The table lists the calculated mean nearest-neighbour distance, formation energy and minimum direct gap of 12 crystals that contain tellurium, obtained with PBE in VASP. The mean atomic mass is not computed but derived from the chemical formula.

```
crystal	mean nearest-neighbour distance (Å)	formation energy (eV/atom)	minimum direct gap (eV)	mean atomic mass (u)
Ge2Sn2Te3S (Cm)	2.824	-0.209	0.496	99.69
MgBeTe4 (P2_1/c)	2.723	-0.267	0.575	90.62
Pb3TeSe2 (Immm)	3.118	-0.504	0.443	151.19
MgZn2CdTe4 (Cm)	2.718	-0.555	1.095	97.23
Zn3CdTeSe3 (Pmm2)	2.548	-0.607	0.701	84.13
Zn2Cd4TeS5 (P3m1)	2.488	-0.615	0.260	72.36
Sc2Ge2Te4S (Cm)	2.750	-0.716	0.609	86.40
Na2ZnTe2 (P2_1/c)	2.847	-0.735	1.695	73.31
Mg5Te3Se2 (Cm)	2.665	-1.015	2.035	66.23
La2MgP2Te (P-6m2)	2.718	-1.069	1.561	81.95
Na2TeO4 (Fddd)	1.991	-1.369	2.371	33.94
Sr4Te3Se (Pm-3m)	3.315	-1.798	1.853	101.53
```

The crystals with a larger mean nearest-neighbour distance mostly also have a higher mean atomic mass. Compared with MgZn2CdTe4, Na2ZnTe2 has the larger mean nearest-neighbour distance (2.847 Å against 2.718 Å), yet its mean atomic mass is lower, at 73.31 u against 97.23 u. The mean nearest-neighbour distance is largest for Sr4Te3Se (3.315 Å) and smallest for Na2TeO4 (1.991 Å).